Computed formation energy and maximum atomic spin moment in crystals that contain oxygen

This table summarizes calculated values of formation energy and maximum atomic spin moment for 10 crystals that contain oxygen. Each value comes from PBE+U, as implemented in VASP.

```
crystal      structure  formation energy (eV/atom)  max. spin moment of an atom (μB)
Y2CrNiO6        P2_1/c                       −2.87                               2.6
Lu3V2Sb3O14         C2                       −2.73                               2.7
CaCrB3O7          Cmme                       −2.92                               3.0
LiV4Fe3O12         R-3                       −2.12                               3.7
V2Fe2CoO8         Cmce                       −1.99                               3.7
Li3CrFe2O6        C2/m                       −2.11                               4.3
Fe5SbO8             C2                       −1.68                               4.3
Na2TaFe3O8        C2/m                       −2.15                               4.3
K5Mn2FeO6        I-42d                       −1.65                               4.4
KMnAs3O9         P-6c2                       −1.84                               4.6
```

Among these crystals, K5Mn2FeO6 has the highest formation energy, at −1.65 eV/atom, while CaCrB3O7 has the lowest, at −2.92 eV/atom. A higher formation energy generally goes along with a larger maximum atomic spin moment in this set. An example of an exception is provided by V2Fe2CoO8 and Na2TaFe3O8. The formation energy is higher for V2Fe2CoO8 (−1.99 eV/atom) than for Na2TaFe3O8 (−2.15 eV/atom), but the maximum atomic spin moment is smaller for V2Fe2CoO8, at 3.7 μB against 4.3 μB. The mean formation energy is −1.95 eV/atom among the 6 crystals that contain iron and −2.59 eV/atom among the remaining ones.